Here we give calculated Debye temperature and entropy at 298 K for 15 crystals that contain calcium. All values come from PET-OMAD-S runs in UPET.

```
crystal	elastic Debye temperature (K)	entropy at 298 K (J/(K·mol of atoms))
Ca2MgC3N6 (C2/m)	439	17
Ca4SeS3 (Pm-3m)	414	30
CaPbF4 (P4/mmm)	301	30
CaPd2P2 (Fmmm)	374	31
CaNi2Ge2 (I4/mmm)	324	34
SrCa2BiN (P4/mmm)	328	35
Ca3MgGe2 (Pn-3m)	283	37
Ca2TeS (P4/mmm)	316	37
Ca2MgPd2 (Immm)	276	37
SrCa3Se4 (Pm-3m)	305	37
CaCl2 (Pbcn)	235	37
Ca4Te3Se (Pm-3m)	261	40
CaMg2Bi2 (P-3m1)	218	40
SrCa3Te4 (Pm-3m)	233	42
SrCa3 (Cu3Au type)	188	45
```

Broadly, a higher Debye temperature goes with a lower entropy at 298 K in this set. Compare SrCa2BiN and CaPbF4: SrCa2BiN has the higher Debye temperature, 328 K against 301 K, yet its entropy at 298 K of 35 J/(K·mol of atoms) is higher than the 30 J/(K·mol of atoms) found for CaPbF4.